Every value in the table below is a calculated one: the unnamed code was used with PBE to obtain the defect formation energy, maximum atomic spin moment and density of states near the Fermi level of 10 point defects in crystals that contain chromium.

| crystal | crystal structure | defect | defect formation energy (eV) | max. spin moment of an atom (μB) | DOS within 0.4 eV of the Fermi level (states/eV per atom) |
|---|---|---|---|---|---|
| ZrHfCrN3 | P3m1 | N interstitial, cell of 37 atoms | 2.900 | 2.087 | 0.28 |
| HfTiCrN3 | Imm2 | Cr vacancy, cell of 29 atoms | -0.043 | 2.052 | 0.32 |
| CrMoCN | Pmm2 | O interstitial, cell of 33 atoms | 3.450 | 0.148 | 0.45 |
| TiCrMo2B4 | Amm2 | N interstitial, cell of 25 atoms | 2.316 | 0.372 | 0.50 |
| HfTaCr4N6 | P3m1 | Cr-on-Ta antisite, cell of 48 atoms | 1.019 | 1.749 | 0.55 |
| NbCrW2P2 | P4mm | Cr-on-P antisite (next to 1 Nb, 8 P and 5 W), cell of 24 atoms | 1.878 | 2.099 | 0.61 |
| CrSb2 | I4/mcm | Sb-on-Cr antisite, cell of 24 atoms | 1.357 | 2.536 | 0.67 |
| Ti4CrFe2Ni | R3m | Cr-on-Ni antisite, cell of 32 atoms | 0.852 | 1.458 | 0.87 |
| NbCr2 | cubic Laves | Cr-on-Nb antisite, cell of 24 atoms | 1.137 | 2.271 | 1.06 |
| Cr3Fe3Ge2 | P-6m2 | Ge vacancy (site 1 of 2), cell of 23 atoms | 2.884 | 2.004 | 1.08 |

Of all the crystals in the table, the Ge vacancy in Cr3Fe3Ge2 has the highest density of states near the Fermi level, at 1.08 states/eV per atom, and the N interstitial in ZrHfCrN3 the lowest density of states near the Fermi level, at 0.28 states/eV per atom. We looked for a connection between maximum atomic spin moment and density of states near the Fermi level in these data but found none that is clear. A similar maximum atomic spin moment does not guarantee a similar density of states near the Fermi level. The N interstitial in ZrHfCrN3 has 2.087 μB and the Cr-on-P antisite in NbCrW2P2 has 2.099 μB, yet their density of states near the Fermi level values are 0.28 states/eV per atom and 0.61 states/eV per atom. Each defect here is neutral, and its energy is counted for atoms exchanged with the pure elements.